The band gaps shown in the table for 11 crystals that contain yttrium are not measured but computed, using PBE as implemented in Quantum ESPRESSO 7.5. The structures used here were not relaxed with the same method but had been relaxed beforehand with PBEsol. Unlike the other columns, the mean atomic mass is not computed from the calculations. It is fixed by the formula alone. It is worth remembering that PBE usually gives band gaps that are smaller than those measured.

| crystal | mean atomic mass (u) | band gap (eV) |
|---|---|---|
| Lu2YBiO6 (P4/mmm) | 74.38 | 0.393 |
| YScInN3 (P3m1) | 48.45 | 1.188 |
| KYSn2O6 (P4/mmm) | 46.14 | 1.549 |
| LaYAl2O6 (R32) | 37.78 | 4.548 |
| Y2Al3N5 (I4/mmm) | 32.88 | 0.321 |
| La4Y2O9 (C2/m) | 58.50 | 3.848 |
| YNbO4 (P2/c) | 40.97 | 3.437 |
| YCl3 (P6_3/m) | 48.81 | 4.083 |
| La2YAlO6 (Amm2) | 48.97 | 2.863 |
| LuYAl2O6 (I-42m) | 41.38 | 3.881 |
| Ba2YCu3O7 (Pmmm) | 51.25 | 0.000 |

Knowing the band gap of a crystal in this table tells us little about its mean atomic mass, since the two are not related in any evident way.